### Band gap, density, volume per atom and density of states near the Fermi level for crystals of space group Cm that contain nitrogen

Unnamed-code calculations with r2SCAN gave the band gap, density, volume per atom and density of states near the Fermi level of the 11 crystals of space group Cm that contain nitrogen tabulated below.

```
crystal      band gap (eV)  density (g/cm³)  volume per atom (Å³)  DOS within 0.2 eV of the Fermi level (states/eV per atom)
Ga3BSb3N             0.000            5.680                21.900                                                        0.2
NbN                  0.000            7.430                11.947                                                        0.3
Ta5NbN3              0.000           14.412                13.310                                                        0.3
Al2In3SbN4           0.000            5.902                16.212                                                        0.1
NbVRu2N4             0.000            8.429                 9.900                                                        0.5
TaVN2                0.000            9.167                11.770                                                        0.4
TaWN2                0.000           13.181                12.371                                                        0.5
WN                   0.000           15.088                10.888                                                        0.1
AlGaIn2AsN3          0.000            5.955                15.452                                                        0.1
Ga3SbAsPN2           0.000            5.503                17.532                                                        0.1
Ta3CN2               0.000           14.694                10.978                                                        0.5
```

- The density is highest for WN and lowest for Ga3SbAsPN2, at 15.088 g/cm³ and 5.503 g/cm³.
- Crystals with a higher density mostly have a smaller volume per atom.
- Ta5NbN3 is an exception: its density is higher than that of NbVRu2N4 (14.412 g/cm³ against 8.429 g/cm³), yet its volume per atom is larger (13.310 Å³ against 9.900 Å³).
- Heavier atoms make Ta5NbN3 the denser crystal: its mean atomic mass is 115.5 u, compared with 50.3 u for NbVRu2N4. This more than offsets its larger volume per atom.
- Crystals that contain antimony (3 in the table) average 5.695 g/cm³ in density, the remaining ones 11.044 g/cm³.